For this numerical experiment the defect formation energy and density of states near the Fermi level of 7 point defects in crystals that contain tellurium were calculated with PBEsol, using SIESTA 5.4.2, and the results are collected in the following table.

```json
[
  {"crystal": "PtTeSe", "crystal structure": "P2_1/m", "defect": "Pt-on-Se antisite, cell of 24 atoms", "defect formation energy (eV)": 1.28, "DOS within 0.4 eV of the Fermi level (states/eV per atom)": 0.30},
  {"crystal": "ZrTe", "crystal structure": "WC type", "defect": "Te-on-Zr antisite, cell of 36 atoms", "defect formation energy (eV)": 2.39, "DOS within 0.4 eV of the Fermi level (states/eV per atom)": 0.35},
  {"crystal": "InTe", "crystal structure": "rock salt", "defect": "Te vacancy, cell of 31 atoms", "defect formation energy (eV)": 0.86, "DOS within 0.4 eV of the Fermi level (states/eV per atom)": 0.39},
  {"crystal": "PtSnTe4", "crystal structure": "P2/m", "defect": "C interstitial, cell of 25 atoms", "defect formation energy (eV)": 4.07, "DOS within 0.4 eV of the Fermi level (states/eV per atom)": 0.41},
  {"crystal": "BaPd2TeC", "crystal structure": "P4mm", "defect": "C vacancy, cell of 29 atoms", "defect formation energy (eV)": -1.74, "DOS within 0.4 eV of the Fermi level (states/eV per atom)": 0.42},
  {"crystal": "PdTe2", "crystal structure": "CdI2 type", "defect": "B interstitial, cell of 28 atoms", "defect formation energy (eV)": 2.07, "DOS within 0.4 eV of the Fermi level (states/eV per atom)": 0.48},
  {"crystal": "Pd2TeSe3", "crystal structure": "Pc", "defect": "Se-on-Pd antisite (next to 4 Se and 2 Te), cell of 24 atoms", "defect formation energy (eV)": 2.31, "DOS within 0.4 eV of the Fermi level (states/eV per atom)": 0.53}
]
```

Sorting the crystals by density of states near the Fermi level does not bring their defect formation energy into any recognizable order. For the 3 crystals that contain palladium, the mean density of states near the Fermi level is 0.48 states/eV per atom, and for all other crystals in the table it is 0.36 states/eV per atom. The density of states near the Fermi level spans a range from 0.30 states/eV per atom for the Pt-on-Se antisite in PtTeSe up to 0.53 states/eV per atom for the Se-on-Pd antisite in Pd2TeSe3.

Energies of the defects are given for neutral defects and for exchange of atoms with the pure elements.